# Computed maximum shift of a host atom, defect formation energy and outward shift of the neighbours for point defects in crystals that contain oxygen

Here we have 9 point defects in crystals that contain oxygen, and for each one the table lists the maximum shift of a host atom, defect formation energy and outward shift of the neighbours, all calculated with MACE-MPA-0 in MACE.

| crystal | crystal structure | defect | max. shift of a host atom (Å) | defect formation energy (eV) | mean outward shift of neighbours (Å) |
|---|---|---|---|---|---|
| Mg2ZnO3 | C2/m | O vacancy (site 1 of 2), cell of 35 atoms | 0.46 | 6.13 | -0.1 |
| Cu2O | Pn-3m | O vacancy, cell of 47 atoms | 0.35 | 2.29 | -0.3 |
| ScAl3O6 | Cm | O vacancy (next to 1 Al and 2 Sc), cell of 29 atoms | 0.29 | 7.22 | -0.1 |
| ScAlCu2O4 | P-3m1 | O vacancy (next to 1 Cu and 3 Sc), cell of 31 atoms | 0.23 | 5.84 | 0.0 |
| AlGaO3 | Cm | O vacancy (site 2 of 6), cell of 29 atoms | 0.23 | 6.97 | 0.0 |
| ZrHf2TiO8 | Cmmm | Ti-on-Hf antisite, cell of 24 atoms | 0.11 | 1.81 | -0.1 |
| SiGeO4 | P2_1/c | Ge-on-Si antisite, cell of 36 atoms | 0.09 | 3.09 | 0.1 |
| ZrHf3O8 | I-42m | Zr-on-Hf antisite (site 1 of 2), cell of 24 atoms | 0.03 | 0.60 | 0.0 |
| ZrHfO4 | Pmn2_1 | Zr-on-Hf antisite, cell of 24 atoms | 0.03 | 0.68 | 0.0 |

Split the table into the 3 crystals that contain zirconium and the others, and the mean maximum shift of a host atom is 0.06 Å for the first group and 0.28 Å for the second. As a rough rule in this table, a higher defect formation energy goes along with a larger maximum shift of a host atom, with some exceptions. One exception is the O vacancy in AlGaO3 against the O vacancy in Cu2O: the O vacancy in AlGaO3 has the higher defect formation energy (6.97 eV against 2.29 eV), yet its maximum shift of a host atom is smaller, 0.23 Å against 0.35 Å.

So all defects here are neutral, with energies for atoms exchanged with the pure elements.